A table of mean nearest-neighbour distance and density for crystals that contain antimony

For 9 crystals that contain antimony, the following table gives the mean nearest-neighbour distance and density as calculated with PBEsol in VASP 6.6.1. The mean atomic mass is included for reference and follows from the formula alone.

| crystal | structure | mean atomic mass (u) | mean nearest-neighbour distance (Å) | density (g/cm³) |
|---|---|---|---|---|
| Zn2SnPbSb2As2 | Fmm2 | 106.25 | 2.5672 | 6.16 |
| IrSb3 | Im-3 | 139.38 | 2.6202 | 9.27 |
| YGaInSb3 | C2/m | 106.45 | 2.8648 | 6.86 |
| KSbO3 | Pnma | 41.77 | 2.1342 | 5.49 |
| Ba4NaSb3O | I4/mcm | 105.95 | 2.8397 | 5.14 |
| Al6SbN5 | P3m1 | 29.47 | 1.9647 | 3.81 |
| In3SbP2 | P3m1 | 88.03 | 2.6051 | 5.17 |
| Hg3Sb2 | P-3m1 | 169.06 | 2.9521 | 10.57 |
| Sb3As | R-3m | 110.05 | 2.7568 | 6.55 |

No crystal here goes above the mean nearest-neighbour distance of Hg3Sb2, which is 2.9521 Å, or below that of Al6SbN5, which is 1.9647 Å. As a rule of thumb, the mean atomic mass tends to be higher where the mean nearest-neighbour distance is larger. There are exceptions. Not every crystal fits, though. YGaInSb3 has a larger mean nearest-neighbour distance than IrSb3 (2.8648 Å against 2.6202 Å), yet a lower mean atomic mass (106.45 u against 139.38 u).